**Crystals of space group P-42m: band gap and formation energy**

The table below lists the band gap and formation energy of 13 crystals of space group P-42m, calculated with PBE in SIESTA 5.4.2.

| crystal | band gap (eV) | formation energy (eV/atom) |
|---|---|---|
| CaMgZn2O4 | 2.0 | -2.07 |
| Al2GaInN4 | 1.9 | -0.88 |
| NaSr2LaTi4O12 | 1.8 | -3.18 |
| YAl2GaN4 | 1.8 | -1.18 |
| NaLaTi4Pb2O12 | 1.8 | -2.72 |
| NaSrLaTi4PbO12 | 1.7 | -2.94 |
| MgZn2SnO4 | 0.8 | -1.53 |
| Al2GaBAs4 | 0.6 | -0.23 |
| Si14GeSn | 0.3 | 0.04 |
| Si5Sn2C | 0.0 | 0.40 |
| Si5SnC2 | 0.0 | 0.41 |
| Cd3Hg3P4 | 0.0 | 0.24 |
| MgZn2CuO4 | 0.0 | -1.42 |

- Crystals with a higher formation energy tend to have a smaller band gap.
- Comparing Al2GaInN4 with NaSrLaTi4PbO12 gives a counterexample. The formation energy is higher for Al2GaInN4 (-0.88 eV/atom against -2.94 eV/atom), while the band gap is larger (1.9 eV against 1.7 eV).
- The same departure is seen for CaMgZn2O4 relative to NaSr2LaTi4O12. Although CaMgZn2O4 has the higher formation energy (-2.07 eV/atom against -3.18 eV/atom for NaSr2LaTi4O12), its band gap, 2.0 eV, is larger than that of NaSr2LaTi4O12, which is 1.8 eV.
- Of the crystals in the table, 3 contain silicon. Their mean band gap is 0.1 eV, while that of the other crystals is 1.2 eV.

With PBE, calculated band gaps usually fall short of the measured ones.